Computed transverse speed of sound, mean nearest-neighbour distance, Young's modulus and Poisson's ratio of selected crystals of space group R3m

I calculated the transverse speed of sound, mean nearest-neighbour distance, Young's modulus and Poisson's ratio for 16 crystals of space group R3m with PET-OMat-S+D3(BJ), using UPET 0.3.1, and list the results below.

| crystal | transverse speed of sound (km/s) | mean nearest-neighbour distance (Å) | Young's modulus (GPa) | Poisson's ratio |
|---|---|---|---|---|
| MgZnCd3Te5 | 1.52 | 2.7548 | 33.5 | 0.3609 |
| MgCdSe2 | 1.81 | 2.5924 | 39.9 | 0.3659 |
| MgAlSbTe | 2.12 | 2.6915 | 47.8 | 0.3207 |
| AlIn3Sb3As | 2.03 | 2.6411 | 56.7 | 0.3011 |
| AlInBiAs | 2.00 | 2.5783 | 60.3 | 0.2883 |
| Zn3CdSeS3 | 2.39 | 2.3813 | 70.7 | 0.3262 |
| In2AsP | 2.33 | 2.5769 | 72.2 | 0.2944 |
| Ga3In2P5 | 2.95 | 2.3917 | 98.0 | 0.2760 |
| GaAlAs2 | 2.99 | 2.4554 | 100.6 | 0.2600 |
| AlGa4As3P2 | 3.06 | 2.3965 | 106.6 | 0.2568 |
| InBAsP | 2.96 | 2.1377 | 110.0 | 0.2617 |
| Ga2AsP | 3.05 | 2.3841 | 110.5 | 0.2528 |
| Al2Ga2BP5 | 4.01 | 2.2344 | 132.2 | 0.2684 |
| Ga3In2N5 | 3.51 | 1.9866 | 201.1 | 0.2737 |
| Sc2GaIn2N5 | 3.84 | 2.2352 | 250.8 | 0.2778 |
| Y2Sc2InN5 | 4.42 | 2.3199 | 284.1 | 0.2357 |

Of all entries, Y2Sc2InN5 shows the highest transverse speed of sound (4.42 km/s) and MgZnCd3Te5 the lowest (1.52 km/s). Crystals with a higher transverse speed of sound mostly have a higher Young's modulus as well. MgAlSbTe goes against this. Its transverse speed of sound is higher than that of AlInBiAs (2.12 km/s against 2.00 km/s), yet its Young's modulus is lower (47.8 GPa against 60.3 GPa). The 3 crystals that contain nitrogen have a mean transverse speed of sound of 3.92 km/s, against 2.56 km/s for the others.